Minimum direct gap and maximum zone-centre phonon frequency without LO shift of crystals that contain magnesium

For 7 crystals that contain magnesium, the minimum direct gap and maximum zone-centre phonon frequency without LO shift were calculated with VASP at the HSE06 level and are given in the table.

| crystal | minimum direct gap (eV) | max. phonon at Γ, no LO shift (cm⁻¹) |
|---|---|---|
| Mg3CdTe4 (P-43m) | 2.69 | 269.8 |
| SrMg2AsP (P3m1) | 2.64 | 301.2 |
| CsMg4As2P (P4/mmm) | 2.02 | 325.4 |
| MgO (rock salt) | 6.56 | 399.6 |
| MgO2 (Pa-3) | 6.64 | 987.7 |
| MgGeAs2 (I-42d) | 1.54 | 295.9 |
| MgHgS2 (R-3m) | 3.09 | 393.3 |

- There is a tendency for the maximum zone-centre phonon frequency without LO shift to be higher in crystals whose minimum direct gap is larger.
- Mg3CdTe4 has a larger minimum direct gap than CsMg4As2P (2.69 eV against 2.02 eV), but its maximum zone-centre phonon frequency without LO shift is lower (269.8 cm⁻¹ against 325.4 cm⁻¹).
- Averaged over the 3 crystals that contain arsenic, the minimum direct gap is 2.07 eV, compared with 4.75 eV for the remaining crystals.
- MgO and MgO2 differ little in minimum direct gap (6.56 eV against 6.64 eV) but clearly in maximum zone-centre phonon frequency without LO shift (399.6 cm⁻¹ against 987.7 cm⁻¹).
- The largest minimum direct gap in the table is that of MgO2, 6.64 eV, and the smallest is that of MgGeAs2, 1.54 eV.